## Density and mean nearest-neighbour distance of crystals of space group P-3m1, as calculated

What you see in the table are the density and mean nearest-neighbour distance of 6 crystals of space group P-3m1, calculated with LDA using GPAW. We didn't compute the mean atomic mass. It is set by the formula of each crystal. With LDA, volumes usually come out slightly too small, so the densities come out slightly too high.

| crystal | mean atomic mass (u) | density (g/cm³) | mean nearest-neighbour distance (Å) |
|---|---|---|---|
| ZrTi2Os3 | 126 | 14.0 | 2.64 |
| Hf5TaSi2C4 | 98 | 11.9 | 2.32 |
| Ga2SeS | 63 | 4.7 | 2.38 |
| Zr5TaSi2C4 | 62 | 7.3 | 2.34 |
| Zr2HfS6 | 61 | 5.7 | 2.51 |
| HfTiS4 | 59 | 5.2 | 2.45 |

The density and the mean nearest-neighbour distance seem unrelated for these crystals, at least in any way the table makes clear. If you scan the mean nearest-neighbour distance column, the top value belongs to ZrTi2Os3 with 2.64 Å and the bottom value to Hf5TaSi2C4 with 2.32 Å.